Computed maximum gap near the Fermi level and maximum atomic spin moment across point defects in crystals that contain lithium

The table lists maximum gap near the Fermi level and maximum atomic spin moment for 8 point defects in crystals that contain lithium, all calculated with PBE in CP2K. The crystal structures used here come from relaxations done with r2SCAN.

```
crystal,crystal structure,defect,max. gap near the Fermi level (eV),max. spin moment of an atom (μB)
LiCl,rock salt,"Zn-doped, cell of 54 atoms",3.61,0.863
Li2GeO3,Cmc2_1,"Al-doped, cell of 36 atoms",3.54,0.459
Li6VCl8,Fm-3m,"Cl vacancy (5-fold site), cell of 29 atoms",2.98,3.748
LiC,Immm,"P-doped, cell of 32 atoms",2.40,0.457
LiTaO3,R3c,"Ta vacancy, cell of 39 atoms",2.28,1.094
Li2TiF6,P4_2/mnm,"Bi-doped, cell of 36 atoms",2.04,0.445
CsLi3S2,P-3m1,"As-doped, cell of 36 atoms",1.72,0.879
Li3PS4,I-42m,"P-on-S antisite, cell of 32 atoms",1.65,0.807
```

The largest maximum atomic spin moment in the table is that of the Cl vacancy in Li6VCl8 (3.748 μB), the smallest that of Bi-doped Li2TiF6 (0.445 μB). Between the maximum atomic spin moment and the maximum gap near the Fermi level there is no clear connection in this set.